Table: formation energy and band gap on the k-point mesh for crystals of space group C2/c

Below are 10 crystals of space group C2/c with their formation energy and band gap on the k-point mesh, as calculated in VASP 6.6.1 with PBE+U. Zero stands for any gap under 0.1 eV.

| crystal | formation energy (eV/atom) | gap on the k-point mesh (eV) |
|---|---|---|
| Eu2AlSi | -0.347 | 0.00 |
| Eu3Al2As4 | -0.963 | 0.61 |
| Ni2AgF7 | -1.847 | 0.00 |
| MnFeGe2O6 | -2.017 | 1.49 |
| VMn2O5 | -2.124 | 0.23 |
| NaV2InO6 | -2.182 | 1.69 |
| KCo2SnF9 | -2.445 | 1.06 |
| Ca3MnRhO6 | -2.555 | 0.53 |
| Mg2Nb2FeO8 | -2.860 | 2.53 |
| VMnF5 | -3.115 | 2.37 |

There is a rough trend that the formation energy is lower where the band gap on the k-point mesh is larger. The trend breaks for MnFeGe2O6 and Ca3MnRhO6. MnFeGe2O6 has a band gap on the k-point mesh of 1.49 eV and Ca3MnRhO6 one of 0.53 eV, yet the formation energy is -2.017 eV/atom for MnFeGe2O6 and -2.555 eV/atom for Ca3MnRhO6, so higher for MnFeGe2O6. Eu3Al2As4 and VMn2O5 are a further case. With a band gap on the k-point mesh of 0.61 eV against 0.23 eV, Eu3Al2As4 has the larger band gap on the k-point mesh, and still its formation energy is higher: -0.963 eV/atom for Eu3Al2As4, -2.124 eV/atom for VMn2O5. The formation energy ranges from -3.115 eV/atom for VMnF5 up to -0.347 eV/atom for Eu2AlSi. A word of caution: some of these crystals exist only on paper, and calculations of this kind can't tell us which ones can be made.